Listed here are the density, mean nearest-neighbour distance and maximum atomic spin moment of 16 crystals that contain cobalt, each value calculated with PBEsol in VASP 6.6.1.

| crystal | structure | density (g/cm³) | mean nearest-neighbour distance (Å) | max. spin moment of an atom (μB) |
|---|---|---|---|---|
| RbCoF3 | P4/mmm | 4.9 | 2.2025 | 2.6 |
| Zr2CoNi3Si4 | C222 | 6.6 | 2.3646 | 0.5 |
| Co2Ni2Rh | Immm | 10.1 | 2.4178 | 1.7 |
| Co9Cu5 | P3m1 | 9.4 | 2.4300 | 1.6 |
| Fe3Co3Ni2 | P2/c | 9.0 | 2.4301 | 2.5 |
| Fe2CoPd | Pmma | 9.5 | 2.4336 | 2.8 |
| CoNi4 | C2/m | 9.4 | 2.4394 | 1.7 |
| CoNi3 | I4/mmm | 9.4 | 2.4407 | 1.7 |
| FeCo2Pd2 | C2/m | 10.3 | 2.4802 | 2.8 |
| CrCoRuSi | F-43m | 8.5 | 2.4805 | 1.9 |
| Al4CoNi2Rh | Imma | 6.7 | 2.4855 | 0.4 |
| Mn4Co8PbSb3 | Pm-3m | 10.0 | 2.5516 | 3.4 |
| CoPt | Imm2 | 16.3 | 2.5722 | 1.9 |
| Co2PtIr | I-4m2 | 16.8 | 2.5922 | 1.4 |
| TiTaCoRu | P4mm | 11.5 | 2.6065 | 1.1 |
| TaCoNiRu | Pmmm | 13.1 | 2.6089 | 0.6 |

Where the density is higher, the mean nearest-neighbour distance tends to be larger too. I note Co2Ni2Rh and Al4CoNi2Rh as one departure from the rule. The density of Co2Ni2Rh (10.1 g/cm³) is higher than that of Al4CoNi2Rh (6.7 g/cm³), and still its mean nearest-neighbour distance, 2.4178 Å, is smaller than 2.4855 Å. No crystal here has a mean nearest-neighbour distance above that of TaCoNiRu (2.6089 Å) or below that of RbCoF3 (2.2025 Å). Whether all of these crystals can actually be made is not settled by calculations like these, and some exist only on paper.